**The Young's modulus and elastic constant C11 of crystals that contain gadolinium**

This section collects the Young's modulus and elastic constant C11 of 10 crystals that contain gadolinium. Every value was obtained from SevenNet-l3i5 calculations carried out in SevenNet.

| crystal | structure | Young's modulus (GPa) | C11 (GPa) |
|---|---|---|---|
| KGdSeO | R3m | 58.00 | 92.1 |
| GdAgPb | P6_3/mmc | 59.91 | 105.9 |
| GdSb | rock salt | 69.18 | 137.9 |
| GdAs | rock salt | 92.74 | 154.4 |
| Gd8SeS3O8 | P-3m1 | 132.45 | 173.9 |
| GdP | rock salt | 113.31 | 174.6 |
| Gd2O3 | P-4m2 | 111.46 | 187.2 |
| GdPdRuSi2 | I-4m2 | 120.98 | 192.2 |
| GdNiRuSi2 | I-4m2 | 145.97 | 205.5 |
| GdGa3O6 | R3 | 155.77 | 275.3 |

Sorting the crystals by elastic constant C11 reveals a general tendency for the Young's modulus to be higher where the elastic constant C11 is higher. A counterexample is provided by Gd2O3, whose elastic constant C11 of 187.2 GPa is higher than the 173.9 GPa of Gd8SeS3O8, while its Young's modulus of 111.46 GPa is lower than that of Gd8SeS3O8, which is 132.45 GPa. Of the crystals listed, GdGa3O6 has the highest elastic constant C11 (275.3 GPa), while the lowest elastic constant C11 belongs to KGdSeO (92.1 GPa). The elastic constant C11 decreases monotonically along GdP 174.6 GPa, GdAs 154.4 GPa, GdSb 137.9 GPa, in which one element is replaced by the next heavier member of its group.